Here are 6 point defects in crystals that contain aluminium with their maximum gap near the Fermi level, change in volume per atom and distance to the site's neighbours. The values were calculated with r2SCAN, using VASP.

| crystal | crystal structure | defect | max. gap near the Fermi level (eV) | change in volume (%) | mean distance to neighbours (Å) |
|---|---|---|---|---|---|
| AlBO3 | R-3c | Zn-doped, cell of 40 atoms | 6.182 | 2.93 | 1.7775 |
| Al2Ga3As2P3 | Cm | 16.7% Mg | 1.672 | 0.96 | 2.5149 |
| AlCuSe2 | I-42d | Te-doped, cell of 32 atoms | 1.484 | 1.59 | 2.5603 |
| Al5GaAs6 | Pmm2 | C-doped, cell of 24 atoms | 1.466 | −5.11 | 2.0109 |
| Al4As3P | Amm2 | N-doped, cell of 32 atoms | 1.309 | −3.94 | 2.0200 |
| AlIn2N3 | Cm | 25% Si | 0.777 | −0.17 | 1.8236 |

The distance to the site's neighbours ranges from 1.7775 Å for Zn-doped AlBO3 up to 2.5603 Å for Te-doped AlCuSe2. Knowing the change in volume per atom of a crystal here tells you little about its distance to the site's neighbours.